Table of longitudinal speed of sound, Young's modulus, transverse speed of sound and mean nearest-neighbour distance for crystals that contain tin

The table below lists the longitudinal speed of sound, Young's modulus, transverse speed of sound and mean nearest-neighbour distance of 7 crystals that contain tin, which I calculated with PBEsol in GPAW.

| crystal | structure | longitudinal speed of sound (km/s) | Young's modulus (GPa) | transverse speed of sound (km/s) | mean nearest-neighbour distance (Å) |
|---|---|---|---|---|---|
| MgZnSn | half-Heusler | 4.1 | 66.6 | 2.174 | 2.75 |
| SnS | Pnma | 3.6 | 59.2 | 2.119 | 2.63 |
| MgHgSn2As4 | I-4 | 3.8 | 58.0 | 1.968 | 2.62 |
| TiCo2Sn | Heusler | 5.9 | 222.0 | 3.122 | 2.60 |
| Si7Sn | P-4m2 | 7.2 | 130.9 | 4.176 | 2.39 |
| CdSnO3 | R32 | 5.5 | 133.2 | 2.606 | 2.11 |
| Si4GeSnC2 | I-4 | 7.3 | 199.1 | 4.341 | 2.07 |

In general, a higher longitudinal speed of sound goes with a smaller mean nearest-neighbour distance in this set, with some exceptions. An example against the trend: MgZnSn has a higher longitudinal speed of sound than SnS, 4.1 km/s compared with 3.6 km/s, and still a larger mean nearest-neighbour distance, 2.75 Å compared with 2.63 Å. The mean nearest-neighbour distance ranges from 2.07 Å for Si4GeSnC2 to 2.75 Å for MgZnSn.